### Crystals of four elements, with degree of spin polarisation near the Fermi level and net spin moment per atom

Given below are degree of spin polarisation near the Fermi level and net spin moment per atom of 12 crystals of four elements, as calculated with AM05 using Quantum ESPRESSO. Relaxation of the structures was done earlier, with r2SCAN, a different method. Calculations of this kind do not show whether all of these crystals can be made. Some exist only on paper.

```
crystal      structure  degree of spin polarisation (%)  net moment per atom (μB)
Sr2RuSnO6         I4/m                             98.2                      0.20
Sr2HfRuO6         I4/m                             90.9                      0.20
AlInFe4B4         Cmmm                             14.6                      0.52
Mn4AlInB4         Cmmm                             15.0                      0.36
FeCoPdPt          Pmmm                             58.0                      1.44
Sr2ZrFeO6        Fm-3m                            100.0                      0.20
Sr2FeSnO6        Fm-3m                              9.9                      0.39
Sr2HfFeO6        Fm-3m                            100.0                      0.20
La2NiSnO6       P4/mmm                              7.5                      0.05
Fe2CoNi3Pt2       Pmmm                             45.4                      1.29
HfNbV2N4        P4/mmm                             14.5                      0.08
In2CuSnO6        P-6m2                             55.9                      0.10
```

The net spin moment per atom and the degree of spin polarisation near the Fermi level vary independently of each other in this set, as far as can be seen. A mean net spin moment per atom of 0.19 μB is found for the 7 crystals that contain oxygen, against 0.74 μB for the rest. Of all entries, FeCoPdPt has the largest net spin moment per atom (1.44 μB) and La2NiSnO6 the smallest (0.05 μB).